The table below covers 9 crystals that contain arsenic and gives the Poisson's ratio and shear modulus of each. PBEsol calculations in the unnamed plane-wave code supply every value.

```
crystal        structure  Poisson's ratio  shear modulus (GPa)
MgPbAsP       I2_12_12_1           0.3215                 19.7
In5As2P3            Imm2           0.2923                 29.9
Al2Ga3Sb4As         Imm2           0.2589                 31.8
Ga2AsP            Pmn2_1           0.2447                 47.3
AlIn5As3N3          P3m1           0.3288                 31.6
MoAs           NiAs type           0.2534                118.6
In4AsP3               Cm           0.2923                 30.8
Al2Ga2SbAs2P          P2           0.2598                 39.0
IrAs3               Im-3           0.2411                 90.2
```

A higher shear modulus generally goes with a lower Poisson's ratio in this table. Compare AlIn5As3N3 with In5As2P3: AlIn5As3N3 has a higher shear modulus (31.6 GPa against 29.9 GPa), and still its Poisson's ratio is higher (0.3288 against 0.2923). The shear modulus hardly separates Al2Ga3Sb4As (31.8 GPa) from AlIn5As3N3 (31.6 GPa), yet their Poisson's ratios differ clearly, at 0.2589 and 0.3288. At 118.6 GPa, the shear modulus of MoAs is the highest in the table. MgPbAsP sits at the other end with 19.7 GPa.